Calculated density of states near the Fermi level, change in volume per atom and distance to the site's neighbours: point defects in crystals that contain indium

Let me start with what is in the table: 12 point defects in crystals that contain indium and their density of states near the Fermi level, change in volume per atom and distance to the site's neighbours, each value from a VASP 6.6.1 calculation with PBEsol.

```
crystal,crystal structure,defect,DOS within 0.4 eV of the Fermi level (states/eV per atom),change in volume (%),mean distance to neighbours (Å)
V2InC,P6_3/mmc,"25% Cl, +1.5% biaxial strain in the (0001) plane",0.83,5.40,2.5130
In5Ni2AuPd2,Pm,10% Mg,0.45,-0.60,2.8895
In2Au2BiSb,P-4m2,12.5% Sn,0.40,0.33,2.8545
Al2GaInSb4,P222,16.7% Cd,0.38,-0.31,2.9901
In3Ni2Au2Sn3,P3m1,11.1% Ga,0.36,-0.81,2.8478
In2Au,antifluorite,25% Ag,0.33,0.46,2.8331
Mg4InSb,R-3m,"Ga-doped, cell of 24 atoms",0.25,-2.40,2.7992
In4Sb3N,P-4m2,25% Cd,0.23,-1.64,2.3528
CaIn2Si2,P4mm,16.7% La,0.23,0.48,3.2467
In3Sb2As,P3m1,16.7% Pb,0.17,3.39,2.8218
In3AsPN,P3m1,"Se-doped, cell of 24 atoms",0.12,1.52,2.6719
In4Sb3As,P3m1,"Sn-doped, cell of 32 atoms",0.11,0.69,2.8022
```

If we look down the change in volume per atom column, V2InC with 25% Cl has the largest change in volume per atom, 5.40 %, while Ga-doped Mg4InSb has the smallest change in volume per atom, −2.40 %. As for change in volume per atom and density of states near the Fermi level, I can't see a clear link between them in these numbers.